Elastic constant C12, maximum zone-centre phonon frequency without LO shift, elastic constant C11 and elastic constant C33 for a set of crystals that contain carbon

The table lists the elastic constant C12, maximum zone-centre phonon frequency without LO shift, elastic constant C11 and elastic constant C33 of 9 crystals that contain carbon, calculated with PBEsol in the unnamed plane-wave code.

```
crystal            C12 (GPa)  max. phonon at Γ, no LO shift (cm⁻¹)  C11 (GPa)  C33 (GPa)
HfWCN (P3m1)           201.9                                   720        565        789
Nb2Si2C3 (I4/mmm)      173.6                                   727        380        431
Hf3TaC4 (P4/mmm)       165.3                                   666        540        606
ZrTa6C7 (R-3m)         161.1                                   689        617        576
Ti2VC3 (P-3m1)         141.3                                   702        561        545
TiNb2GeC4 (P3m1)       135.8                                   638        270        180
Zr2NbC2N (P-3m1)       128.9                                   614        508        483
TiAlMoC (P6_3mc)        79.3                                   692        343        314
Zr4Bi4C (I4/mmm)        43.4                                   441         72        118
```

The elastic constant C12 is highest for HfWCN and lowest for Zr4Bi4C. Crystals with a higher elastic constant C12 tend to have a higher elastic constant C33 as well. Nb2Si2C3 and ZrTa6C7 run against this tendency. Nb2Si2C3 has the higher elastic constant C12 of the two (173.6 GPa against 161.1 GPa), yet its elastic constant C33 is lower (431 GPa against 576 GPa).